The table lists distance to the site's neighbours and change in volume per atom for 12 point defects in crystals that contain germanium. All values were calculated with LDA in GPAW 26.7.0.

```
crystal    crystal structure                                                               defect  mean distance to neighbours (Å)  change in volume (%)
RuGe                   P2_13                                           In-doped, cell of 32 atoms                           2.8110                  1.21
GeSeS                  P-3m1                                                             12.5% In                           2.6341                  1.34
SiGe2Sn                 P3m1                       25% As, +2% biaxial strain in the (0001) plane                           2.5904                 -0.51
TaSi3Ge4               P-43m                                                             8.33% Al                           2.5004                  0.29
SrLi2GeS4              I-42m  Sb-doped, +0.8% biaxial strain in the (001) plane, cell of 32 atoms                           2.4434                  1.42
Ge3Sn                   P3m1                                                                25% P                           2.4233                 -3.37
Si7Ge                  P-42m  Ga-doped, +2.4% biaxial strain in the (001) plane, cell of 32 atoms                           2.4149                  0.20
Si3Ge3Sn2               P3m1                                           Mn-doped, cell of 32 atoms                           2.3802                 -0.27
Si3Ge                   C2/m                                                              12.5% P                           2.3416                 -1.07
Si9Ge                    R3m                                            P-doped, cell of 40 atoms                           2.3341                 -0.65
Ti4GeC3                P-43m                                            P-doped, cell of 32 atoms                           2.3303                 -0.65
SiGe                    P3m1                                            C-doped, cell of 36 atoms                           1.9761                 -3.63
```

2.8110 Å for In-doped RuGe is the largest distance to the site's neighbours listed. The smallest is 1.9761 Å, for C-doped SiGe. Sorting by change in volume per atom brings out a trend. A larger change in volume per atom generally means a larger distance to the site's neighbours.

P-doped Si9Ge and Ge3Sn with 25% P go against this. P-doped Si9Ge has the larger change in volume per atom (-0.65 % against -3.37 %), yet its distance to the site's neighbours is smaller: 2.3341 Å against 2.4233 Å. Also against the tendency: Sb-doped SrLi2GeS4 has a larger change in volume per atom than In-doped RuGe (1.42 % and 1.21 %), while its distance to the site's neighbours is smaller (2.4434 Å and 2.8110 Å).